## Point defects in crystals that contain silicon compared by defect formation energy, maximum shift of a host atom and outward shift of the neighbours

The table lists defect formation energy, maximum shift of a host atom and outward shift of the neighbours for 11 point defects in crystals that contain silicon, calculated with SevenNet-l3i5 in SevenNet 0.13.0.

```
crystal    crystal structure                                             defect  defect formation energy (eV)  max. shift of a host atom (Å)  mean outward shift of neighbours (Å)
Si4SnC5                  R3m   C-on-Si antisite (site 2 of 4), cell of 30 atoms                          4.70                          0.235                                -0.183
SiC                     P3m1   C-on-Si antisite (site 1 of 5), cell of 40 atoms                          4.82                          0.195                                -0.150
CoNi3Si8               Pm-3m                       Ni vacancy, cell of 23 atoms                          1.47                          0.085                                -0.084
Zr2SiGeO8                I-4  Si-on-Zr antisite (site 2 of 2), cell of 24 atoms                          5.24                          0.387                                -0.045
NbSiP                 P4/nmm                       Si vacancy, cell of 23 atoms                          1.99                          0.139                                -0.045
MgCuSi                 P-62m                       Mg vacancy, cell of 26 atoms                          1.42                          0.199                                -0.032
Ti2SiGe                 P2/m                Si-on-Ge antisite, cell of 24 atoms                         -0.09                          0.304                                -0.030
TiCoNiSi6               P3m1                Ni-on-Co antisite, cell of 36 atoms                          0.32                          0.041                                 0.021
TiTaSi4                 F222                Si-on-Ta antisite, cell of 48 atoms                          3.09                          0.080                                 0.028
Pt6SiGe2               P-62m                Pt-on-Ge antisite, cell of 27 atoms                          0.94                          0.389                                 0.077
Si3GeO8                 Cmmm         Si vacancy (site 2 of 2), cell of 23 atoms                         14.27                          0.135                                 0.103
```

In this table, the outward shift of the neighbours and the defect formation energy are not related in any clear way. The highest defect formation energy in the table belongs to the Si vacancy in Si3GeO8, at 14.27 eV. At the other end is the Si-on-Ge antisite in Ti2SiGe, with -0.09 eV. Defects are neutral throughout, and each energy is for atoms exchanged with the pure elements.